Calculated values of the elastic constant C44, elastic constant C13 and minimum direct gap are presented for 6 crystals that contain cobalt. The calculations were carried out with VASP 6.6.1 at the PBEsol level.

| crystal | structure | C44 (GPa) | C13 (GPa) | minimum direct gap (eV) |
|---|---|---|---|---|
| LiCoSeO | R3m | 3 | 18.13 | 0.64 |
| ZrTiCo2Bi2 | P-4m2 | 46 | 75.19 | 0.98 |
| CoCuO2 | R-3m | 38 | 157.51 | 0.61 |
| CoF2 | rutile | 37 | 99.40 | 0.31 |
| LiCoSe2 | R-3m | 23 | 34.98 | 0.57 |
| Nb2Co2SiGe | P-4m2 | 110 | 130.26 | 1.21 |

On the whole, the data show a positive tendency, with a higher elastic constant C44 mostly found alongside a higher elastic constant C13. Comparing CoCuO2 with ZrTiCo2Bi2 illustrates a departure from the trend. With an elastic constant C13 of 157.51 GPa against 75.19 GPa, CoCuO2 might be expected to follow the pattern, yet its elastic constant C44 of 38 GPa is lower than the 46 GPa found for ZrTiCo2Bi2. CoCuO2 shows the highest elastic constant C13 of the set (157.51 GPa). At the other end lies LiCoSeO, with 18.13 GPa.